Computed band gap and mean nearest-neighbour distance for a set of sheets that contain sulfur

The table lists the band gap and mean nearest-neighbour distance of 12 sheets that contain sulfur, calculated with PBE in GPAW 26.7.0.

```
crystal	band gap (eV)	mean nearest-neighbour distance (Å)
Ga3InS4	2.030	2.3923
Ga6Te5S	1.571	2.5462
ZrHf2S6	1.256	2.5588
Bi2As2Te2SeS3	0.847	2.6681
BiSb3Te2Se3S	0.845	2.8262
Sb6Te6Se2S	0.825	2.9331
HgSnS2	0.491	2.5825
HfSn3Se4S4	0.316	2.6317
ZrHf2TeS5	0.158	2.5827
Hf2Pt2Te4SeS3	0.000	2.5560
V2SnS6	0.000	2.4227
TiReSeS3	0.000	2.4112
```

Within this set, the band gap and the mean nearest-neighbour distance vary largely independently of each other.